**Calculated volume per atom, formation energy and band gap of crystals of space group R3**

The table below lists the volume per atom, formation energy and band gap of 9 crystals of space group R3, calculated with PBE in the unnamed plane-wave code.

| crystal | volume per atom (Å³) | formation energy (eV/atom) | band gap (eV) |
|---|---|---|---|
| Y3Au3SeS5 | 25.17 | −1.086 | 0.000 |
| Nb2Ag2Se3O3 | 18.28 | −1.045 | 0.000 |
| YIn3O6 | 13.65 | −2.013 | 1.851 |
| Mg2HfSnO6 | 11.62 | −2.588 | 3.683 |
| TiCo2SnO6 | 11.05 | −1.586 | 0.185 |
| Li2TaVO6 | 10.31 | −2.477 | 2.505 |
| Mg2HfSiO6 | 10.27 | −2.851 | 4.797 |
| YAl3O6 | 9.89 | −3.046 | 4.946 |
| AlB2N3 | 7.50 | −0.933 | 4.953 |

The largest volume per atom belongs to Y3Au3SeS5 (25.17 Å³), the smallest to AlB2N3 (7.50 Å³). As a rule, though with some exceptions, the band gap is smaller for crystals whose volume per atom is larger. Compared with TiCo2SnO6, YIn3O6 has a larger volume per atom (13.65 Å³ versus 11.05 Å³) but a larger band gap (1.851 eV versus 0.185 eV), contrary to the general pattern. Although the volume per atom of Li2TaVO6 (10.31 Å³) is close to that of Mg2HfSiO6 (10.27 Å³), the two crystals differ markedly in band gap, with 2.505 eV and 4.797 eV.